Results for crystals of space group Pmmm: Poisson's ratio, Fermi velocity, lattice parameter b and longitudinal speed of sound

The following table holds calculated values of the Poisson's ratio, Fermi velocity, lattice parameter b and longitudinal speed of sound for 10 crystals of space group Pmmm. The calculations were done with PBE in the unnamed plane-wave code.

| crystal | Poisson's ratio | mean Fermi velocity (×10⁵ m/s) | b (Å) | longitudinal speed of sound (km/s) |
|---|---|---|---|---|
| Ti2CdPb | 0.291 | 3.0 | 4.236 | 4.1 |
| TiTaSi2 | 0.295 | 5.0 | 3.768 | 5.7 |
| NbVSi2 | 0.299 | 4.9 | 3.797 | 6.8 |
| HfWSiGe | 0.308 | 5.4 | 4.073 | 4.7 |
| TiNbSi2 | 0.311 | 4.5 | 3.779 | 6.6 |
| Zn2NiPd | 0.322 | 7.9 | 3.324 | 4.9 |
| TiVSi2 | 0.328 | 3.7 | 3.771 | 6.9 |
| NiPtW2 | 0.344 | 3.5 | 3.993 | 4.8 |
| Zn2NiCu | 0.355 | 6.6 | 3.424 | 4.7 |
| ZrTiSi2 | 0.366 | 4.4 | 3.883 | 5.8 |

A tendency can be seen for the lattice parameter b to be smaller where the Fermi velocity is higher. An exception is seen with HfWSiGe and TiVSi2: HfWSiGe has the higher Fermi velocity (5.4 ×10⁵ m/s against 3.7 ×10⁵ m/s), yet its lattice parameter b (4.073 Å) is larger than that of TiVSi2 (3.771 Å).

The Fermi velocity is highest for Zn2NiPd (7.9 ×10⁵ m/s) and lowest for Ti2CdPb (3.0 ×10⁵ m/s). For the 3 crystals that contain nickel, the mean Fermi velocity is 6.0 ×10⁵ m/s. For the remaining ones, it is 4.4 ×10⁵ m/s.